The density and band gap of crystals of space group Pnma

Below you will find 13 crystals of space group Pnma. Their density and band gap were calculated with optB88-vdW, and SIESTA was the program used.

<table>
<tr><th>crystal</th><th>density (g/cm³)</th><th>band gap (eV)</th></tr>
<tr><td>NbIrSi</td><td>11.393</td><td>0.000</td></tr>
<tr><td>IrGe</td><td>13.458</td><td>0.000</td></tr>
<tr><td>PtGe</td><td>12.883</td><td>0.000</td></tr>
<tr><td>PdGe</td><td>8.755</td><td>0.000</td></tr>
<tr><td>PbICl</td><td>6.728</td><td>2.638</td></tr>
<tr><td>ZrPtSi</td><td>10.377</td><td>0.000</td></tr>
<tr><td>GeICl</td><td>4.442</td><td>2.443</td></tr>
<tr><td>PbF2</td><td>8.391</td><td>4.260</td></tr>
<tr><td>CaF2</td><td>3.453</td><td>7.704</td></tr>
<tr><td>Ni3B</td><td>8.196</td><td>0.000</td></tr>
<tr><td>CdF2</td><td>6.704</td><td>2.796</td></tr>
<tr><td>SnICl</td><td>5.159</td><td>2.260</td></tr>
<tr><td>BaF2</td><td>5.384</td><td>7.064</td></tr>
</table>

As a general pattern, the density tends to be lower where the band gap is larger. Some crystals may not follow it. Not every pair follows it. Compare PbF2 and SnICl: the band gap of PbF2 is 4.260 eV, that of SnICl is 2.260 eV, but for the density we find 8.391 g/cm³ for PbF2 and 5.159 g/cm³ for SnICl, so the density of PbF2 is higher. On average, the density is 5.443 g/cm³ for the 3 crystals that contain chlorine and 8.899 g/cm³ for the remaining ones.